This section reports the lattice parameter a, net spin moment per atom, Fermi velocity and degree of spin polarisation near the Fermi level of 18 crystals with the Heusler structure. The values were computed at the LDA level using GPAW 26.7.0.

| crystal | a (Å) | net moment per atom (μB) | mean Fermi velocity (×10⁵ m/s) | degree of spin polarisation (%) |
|---|---|---|---|---|
| NbAlCo2 | 5.83 | 0.38 | 2.242 | 2.51 |
| FeOs2Sn | 6.11 | 0.81 | 2.717 | 5.11 |
| TiCo2Sn | 5.94 | 0.42 | 2.021 | 5.99 |
| MnAlCu2 | 5.77 | 0.81 | 6.579 | 9.04 |
| GaFeCo2 | 5.59 | 1.22 | 4.634 | 13.22 |
| MnAlAu2 | 6.24 | 0.91 | 7.862 | 18.73 |
| MnAlPd2 | 6.03 | 0.98 | 5.889 | 22.82 |
| MnInPd2 | 6.23 | 1.02 | 6.634 | 24.91 |
| MnAu2Sn | 6.53 | 1.01 | 6.965 | 30.54 |
| FeRu2Sn | 6.09 | 0.96 | 3.006 | 39.37 |
| VGaPt2 | 6.11 | 0.39 | 2.556 | 41.60 |
| MnCo2Si | 5.52 | 1.25 | 4.181 | 50.51 |
| MnCrGa2 | 5.84 | 1.04 | 3.199 | 53.32 |
| TiGaFe2 | 5.70 | 0.19 | 1.998 | 61.48 |
| FeIr2Sn | 6.15 | 0.88 | 1.726 | 72.75 |
| MnGa2Co | 5.70 | 0.34 | 1.619 | 81.16 |
| CrGaCo2 | 5.60 | 0.75 | 1.247 | 95.13 |
| MnFe2Si | 5.48 | 0.75 | 1.321 | 95.42 |

Crystals with a larger net spin moment per atom tend to have a higher Fermi velocity as well. The tendency does not hold for MnCo2Si and MnAlAu2: MnCo2Si has the larger net spin moment per atom, 1.25 μB against 0.91 μB, but a lower Fermi velocity, 4.181 ×10⁵ m/s against 7.862 ×10⁵ m/s.

MnCrGa2 and MnAlCu2 form a second exception. MnCrGa2 has the larger net spin moment per atom of the two, at 1.04 μB against 0.81 μB. Its Fermi velocity, however, is lower than that of MnAlCu2, at 3.199 ×10⁵ m/s against 6.579 ×10⁵ m/s. The net spin moment per atom ranges from 0.19 μB for TiGaFe2 to 1.25 μB for MnCo2Si.